Density and Debye temperature of crystals of three elements

The density and Debye temperature given here for 11 crystals of three elements are calculated values (r2SCAN, the unnamed code).

| crystal | structure | density (g/cm³) | elastic Debye temperature (K) |
|---|---|---|---|
| InCuSe2 | I-42d | 5.7 | 232.4 |
| ScAgS2 | P3m1 | 4.3 | 266.9 |
| Mg6Se5S | R3 | 3.1 | 272.8 |
| In4P3N | P-43m | 5.1 | 309.3 |
| AlGa2As3 | I-4m2 | 4.7 | 365.0 |
| W2SiGe | P-6m2 | 12.7 | 406.5 |
| Hf3InN4 | Pm-3m | 12.2 | 459.4 |
| TiMoC | I-4m2 | 6.7 | 550.5 |
| CaRuO3 | cubic perovskite | 5.3 | 591.1 |
| TiTaC2 | P4/mmm | 9.9 | 723.5 |
| Sc3AlN4 | Pmmm | 4.2 | 937.4 |

No clear relation between the density and the Debye temperature is apparent in this table. The highest density in the table is found for W2SiGe, with 12.7 g/cm³. The lowest density is that of Mg6Se5S, with 3.1 g/cm³.